The following table gives band gap, effective hole mass and volume per atom for 13 crystals of space group Amm2. These are calculated values, obtained with the unnamed plane-wave code at the r2SCAN+rVV10 level.

```
crystal,band gap (eV),hole mass (mₑ),volume per atom (Å³)
Tl2ICl,2.1,0.38,34.536
Sr2NbBiO6,3.4,1.29,22.416
Ga4As3P,1.3,0.15,21.867
YBi3Se2O4,1.9,0.55,18.049
Y3BiSe2O4,2.2,0.68,17.576
Sr3PbO4,2.2,0.31,17.173
Ta3VO10,2.4,2.76,16.065
YTaPb2O6,3.2,0.68,15.346
Ca2Ti2SO5,2.3,0.99,13.825
Zr2TiPb3O9,3.0,0.56,13.791
Ba2ZrGeO6,2.9,1.52,13.695
Sr2ZrGeO6,3.2,1.48,12.782
Ca2ZrGeO6,3.8,1.69,12.674
```

Crystals whose band gap is larger mostly show a larger effective hole mass as well. This does not hold for every pair. Sr2NbBiO6 has the larger band gap (3.4 eV against 2.4 eV for Ta3VO10), yet its effective hole mass is smaller: 1.29 mₑ against 2.76 mₑ. Zr2TiPb3O9 and Ca2Ti2SO5 should be flagged as well. In spite of the larger band gap of Zr2TiPb3O9 (3.0 eV, compared with 2.3 eV for Ca2Ti2SO5), the effective hole mass of Zr2TiPb3O9 is smaller, at 0.56 mₑ against 0.99 mₑ. For effective hole mass, the extremes are Ta3VO10 at 2.76 mₑ and Ga4As3P at 0.15 mₑ, the former being the largest and the latter the smallest in the table.